Net spin moments per atom of crystals of four elements

Calculations with r2SCAN in the unnamed plane-wave code supplied the net spin moments per atom shown for the 10 crystals of four elements in this table. Structural relaxation was done separately, with PBEsol, prior to the calculations reported here. The mean atomic mass in the table is not a calculated result but follows directly from the chemical formula.

| crystal | net moment per atom (μB) | mean atomic mass (u) |
|---|---|---|
| Y3Ti5CdSi6 (P31m) | 0.36 | 52.5 |
| Fe3Ni4Pd3Pt2 (P2/m) | 1.24 | 92.6 |
| ZrRu2PbO6 (P4/mmm) | 0.20 | 59.7 |
| KNaNiF4 (I4mm) | 0.00 | 28.1 |
| MnGaCu2Te4 (I-4) | 0.50 | 95.3 |
| Ti2Al5Cu2Rh5 (P4mm) | 0.04 | 62.3 |
| Co2CuAg2Ir7 (Pm) | 0.44 | 145.2 |
| ZrTi5CrN7 (I4mm) | 0.17 | 34.3 |
| MnFe2Ni5Pt4 (Pmmm) | 1.32 | 103.4 |
| Sr2RuGeO6 (I4/m) | 0.20 | 44.5 |

Crystals with a higher mean atomic mass tend to have a larger net spin moment per atom as well, though the trend is not strict. Not every pair follows it, however. For Ti2Al5Cu2Rh5 the mean atomic mass is 62.3 u and for Sr2RuGeO6 it is 44.5 u, so Ti2Al5Cu2Rh5 has the higher mean atomic mass, but its net spin moment per atom of 0.04 μB is smaller than the 0.20 μB found for Sr2RuGeO6. A mean net spin moment per atom of 0.85 μB is found for the 3 crystals that contain nickel, compared with 0.27 μB for all other entries. The largest net spin moment per atom in the set belongs to MnFe2Ni5Pt4 (1.32 μB), and the smallest belongs to KNaNiF4 (0.00 μB). These results say nothing about whether each crystal can be made, and some of the structures exist only on paper.